# Crystals of two elements: mean nearest-neighbour distance and degree of spin polarisation near the Fermi level from calculation

For 9 crystals of two elements, the mean nearest-neighbour distance and degree of spin polarisation near the Fermi level were computed with PBEsol in GPAW, and the results appear in the table.

```
crystal   structure  mean nearest-neighbour distance (Å)  degree of spin polarisation (%)
CrO2       P4_2/mnm                                1.887                              100
CoNi2      fluorite                                2.297                               78
CoCu2      fluorite                                2.353                               78
NiCu           P3m1                                2.461                               62
Co3Mo         P-6m2                                2.473                               26
Ti2Cu3       P4/nmm                                2.562                                5
CoW       CsCl type                                2.570                               39
ZrCo3    Cu3Au type                                2.610                               70
MnMo           R-3m                                2.628                                0
```

Where the mean nearest-neighbour distance was larger, the degree of spin polarisation near the Fermi level was usually lower. One exception was ZrCo3 compared with Co3Mo. Its mean nearest-neighbour distance was larger, at 2.610 Å versus 2.473 Å, but its degree of spin polarisation near the Fermi level, at 70 %, was higher than the 26 % of Co3Mo. Although the mean nearest-neighbour distance of ZrCo3 (2.610 Å) was close to that of MnMo (2.628 Å), their degrees of spin polarisation near the Fermi level differed markedly, at 70 % and 0 %.